### A table of density of states near the Fermi level and Fermi velocity for crystals of two elements

Calculations with r2SCAN in GPAW 26.7.0 provide the density of states near the Fermi level and Fermi velocity of the 14 crystals of two elements gathered in the table below. Before these calculations were made, the structures had been relaxed with a different method, PBE. Of the quantities in the table, only the mean atomic mass is not a calculated result, being given by the formula of each crystal.

\begin{tabular}{lrrrr}
\hline
crystal & structure & mean atomic mass (u) & DOS within 0.2 eV of the Fermi level (states/eV per atom) & mean Fermi velocity (×10⁵ m/s) \\
\hline
TiNi & P4/nmm & 53.28 & 1.19 & 2.0 \\
TiAu & CsCl type & 122.42 & 1.74 & 2.6 \\
TiH & P4\_2/mmc & 24.44 & 0.48 & 2.8 \\
CuO & P4\_2/mmc & 39.77 & 0.55 & 3.0 \\
FePd & NiAs type & 81.13 & 0.87 & 3.4 \\
NiMo & P4/mmm & 77.32 & 1.02 & 4.0 \\
SiSn & P-3m1 & 73.40 & 0.25 & 4.3 \\
TaGe & P6\_3/mmc & 126.79 & 0.79 & 4.3 \\
SiSn & R-3m & 73.40 & 0.19 & 4.5 \\
AlCu & R-3m & 45.26 & 0.31 & 9.6 \\
Zn3Ge & I4/mmm & 67.19 & 0.31 & 13.4 \\
Al2Ga & Immm & 41.23 & 0.37 & 14.2 \\
Al2Si & CdI2 type & 27.35 & 0.37 & 14.3 \\
LiPb & CsCl type & 107.07 & 0.33 & 14.7 \\
\hline
\end{tabular}

- The Fermi velocities range from 2.0 ×10⁵ m/s for TiNi up to 14.7 ×10⁵ m/s for LiPb.
- The density of states near the Fermi level broadly moves against the Fermi velocity, so that crystals whose Fermi velocity is higher tend to have a density of states near the Fermi level that is lower.
- Compare Al2Ga and SiSn (P-3m1). Although the Fermi velocity of Al2Ga is higher (14.2 ×10⁵ m/s against 4.3 ×10⁵ m/s), its density of states near the Fermi level (0.37 states/eV per atom) is higher than the 0.25 states/eV per atom of SiSn (P-3m1).